### Computed values of density and mean nearest-neighbour distance for crystals of two elements

Every value in the table below is a calculated one: VASP was used with PBE0 to obtain the density and mean nearest-neighbour distance of 9 crystals of two elements.

| crystal | density (g/cm³) | mean nearest-neighbour distance (Å) |
|---|---|---|
| InAs (wurtzite) | 5.57 | 2.64 |
| ZnS (wurtzite) | 4.06 | 2.35 |
| MgS (wurtzite) | 2.07 | 2.45 |
| GaSb (zinc blende) | 5.52 | 2.65 |
| BeO (rock salt) | 3.53 | 1.81 |
| BaO (rock salt) | 6.03 | 2.76 |
| Si3As4 (P6_3/m) | 3.74 | 2.35 |
| ZnTe (P6_422) | 6.17 | 2.69 |
| HgS (wurtzite) | 7.42 | 2.56 |

The density is highest for HgS (7.42 g/cm³) and lowest for MgS (2.07 g/cm³). If you sort the table by density, you will find that a higher density generally means a larger mean nearest-neighbour distance. One exception is worth pointing out: HgS has a higher density than GaSb (7.42 g/cm³ against 5.52 g/cm³), but its mean nearest-neighbour distance is smaller, 2.56 Å compared with 2.65 Å.